### Films with (010) faces that contain oxygen: ionisation energy, electron affinity and minimum direct gap

We start with a table of 10 films with (010) faces that contain oxygen. Its columns show the ionisation energy, electron affinity and minimum direct gap, each calculated with GPAW at the PBE0@PBE level. These calculations start from crystal structures that had been relaxed with another method, namely PBEsol.

| crystal | crystal structure | film | ionisation energy (eV) | electron affinity (eV) | minimum direct gap (eV) |
|---|---|---|---|---|---|
| Zn3CdO4(010) | Cm | 6.6 Å | 7.8 | 4.3 | 3.44 |
| SnSiO4(010) | Cmmm | 9.7 Å | 8.7 | 4.9 | 3.90 |
| ZrO2(010) | P2_1/c | 10.4 Å | 5.2 | 1.0 | 4.19 |
| SiGeN2O(010) | Cc | 8.5 Å | 7.9 | 3.3 | 4.56 |
| Ta2O5(010) | Pmmn | 6.5 Å | 7.2 | 2.7 | 5.46 |
| Si2N2O(010) | Cmc2_1 | 11.0 Å | 7.9 | 2.5 | 5.50 |
| LaYO3(010) | P2_1/m | 3.8 Å | 6.2 | 0.9 | 5.57 |
| Li4TaAlO6(010) | Amm2 | 5.2 Å | 6.8 | 0.9 | 6.02 |
| ZrHfO4(010) | Pmmn | 3.6 Å | 7.6 | 1.4 | 6.30 |
| TaAlO4(010) | Pbcn | 5.6 Å | 9.2 | 2.1 | 7.07 |

The ionisation energy and the electron affinity tend to rise together in this table, although not without exception. Compared with Zn3CdO4(010), TaAlO4(010) has the higher ionisation energy (9.2 eV against 7.8 eV), yet its electron affinity of 2.1 eV is smaller than the 4.3 eV of Zn3CdO4(010).